Covered here: 9 crystals of three elements, each with its volume per atom, maximum atomic spin moment, formation energy and density of states near the Fermi level as calculated by PBE in VASP.

```
crystal,structure,volume per atom (Å³),max. spin moment of an atom (μB),formation energy (eV/atom),DOS within 0.2 eV of the Fermi level (states/eV per atom)
Fe3OsB4,Pm,8.59,1.66,-0.260,0.72
Na2VF6,P-31m,13.32,0.97,-2.865,0.68
Co3Pd3Sn2,R-3m,15.10,1.71,-0.096,0.99
LaFeSi,I4_1md,20.79,1.77,-0.379,1.23
MnFe2Co2,C2/m,11.67,2.87,0.024,0.86
NbVSe4,Cmmm,22.56,1.36,-0.597,0.78
Fe2PCl,P-4m2,15.13,2.09,0.097,0.82
NiPdPt2,Pmmm,14.49,0.81,-0.044,1.57
Ba2CuS3,P-6,35.57,0.33,-1.099,0.67
```

Values of maximum atomic spin moment range from 0.33 μB for Ba2CuS3 up to 2.87 μB for MnFe2Co2. Formation energy and maximum atomic spin moment tend to rise together here: where the formation energy is higher, the maximum atomic spin moment is usually larger too. NiPdPt2 and LaFeSi run against this tendency: NiPdPt2 has the higher formation energy of the two (-0.044 eV/atom against -0.379 eV/atom), yet its maximum atomic spin moment is smaller (0.81 μB against 1.77 μB). Mean maximum atomic spin moment: 2.10 μB for the 4 crystals that contain iron, 1.04 μB for the others.